**Calculated Poisson's ratio and lattice parameter a of crystals of space group I-42m**

Below are Poisson's ratio and lattice parameter a of 11 crystals of space group I-42m, calculated with MACE-MPA-0+D3(BJ) using MACE 0.3.16.

| crystal | Poisson's ratio | a (Å) |
|---|---|---|
| AlCd2AgTe4 | 0.3673 | 6.4976 |
| LiAlCd2Te4 | 0.3449 | 6.4605 |
| Au2HgSiTe4 | 0.4167 | 6.3674 |
| Ag2HgSiTe4 | 0.3877 | 6.3624 |
| CdAg2SiTe4 | 0.3884 | 6.3454 |
| AlCd2CuTe4 | 0.3594 | 6.2774 |
| Li2HgSiTe4 | 0.3585 | 6.2375 |
| LiMg2AlSe4 | 0.3245 | 5.8601 |
| KYSi2O6 | 0.2144 | 5.0949 |
| Zr2GeSnO8 | 0.3472 | 5.0388 |
| SiGe3S8 | 0.2644 | 4.8824 |

- Of all entries, Au2HgSiTe4 has the highest Poisson's ratio (0.4167) and KYSi2O6 the lowest (0.2144).
- On the whole, lattice parameter a follows Poisson's ratio: where the Poisson's ratio is higher, the lattice parameter a tends to be larger.
- The trend does not hold for CdAg2SiTe4 and LiAlCd2Te4. Although the Poisson's ratio of CdAg2SiTe4 is higher (0.3884 versus 0.3449), its lattice parameter a is smaller (6.3454 Å versus 6.4605 Å).
- A mean Poisson's ratio of 0.3747 holds for the 7 crystals that contain tellurium, against 0.2876 for the rest.
- The Poisson's ratio barely separates LiAlCd2Te4 (0.3449) from Zr2GeSnO8 (0.3472), whereas the lattice parameter a does: 6.4605 Å against 5.0388 Å.